**Effective electron mass and formation energy for a set of crystals of space group C2**

The table below lists the effective electron mass and formation energy of 18 crystals of space group C2, calculated with PBEsol in CP2K. The mean atomic mass is not a result of the calculations but follows directly from the formula.

```
crystal,electron mass (mₑ),formation energy (eV/atom),mean atomic mass (u)
LaYNb2O8,1.18,-3.203,45.13
Si3GeO8,0.60,-2.457,23.74
Si3SnO8,0.73,-2.360,27.58
InB3O6,0.59,-2.176,24.32
NaLi4ReO6,1.84,-2.018,27.75
K4TiCO6,0.62,-2.009,26.02
SnSiO4,0.63,-1.918,35.13
Na3Li2ReO6,1.74,-1.896,30.42
Ga3AsP2O12,0.59,-1.875,29.89
Ga3As2PO12,0.49,-1.638,32.33
YAlN2,0.65,-1.432,35.98
AlBN2,0.87,-1.168,16.45
InAlN2,0.16,-0.558,42.45
SiGeSe2S2,0.53,-0.395,53.80
Al3GaIn6P10,0.10,-0.330,57.47
Si2Ge3SnN8,0.26,-0.302,36.06
AlGa3In6P10,0.07,-0.290,61.74
SiGe3Sn2N8,0.18,-0.059,42.53
```

Crystals with a larger effective electron mass mostly have a lower formation energy. Not every pair follows the pattern. For AlBN2 and InB3O6, the effective electron masses are 0.87 mₑ and 0.59 mₑ, so AlBN2 has the larger effective electron mass, yet the formation energies are -1.168 eV/atom and -2.176 eV/atom, and the formation energy of AlBN2 is the higher one. Among these crystals, NaLi4ReO6 has the largest effective electron mass, at 1.84 mₑ, and AlGa3In6P10 the smallest, at 0.07 mₑ.

These results do not establish that every crystal listed can be made. Some of them are known only from calculations.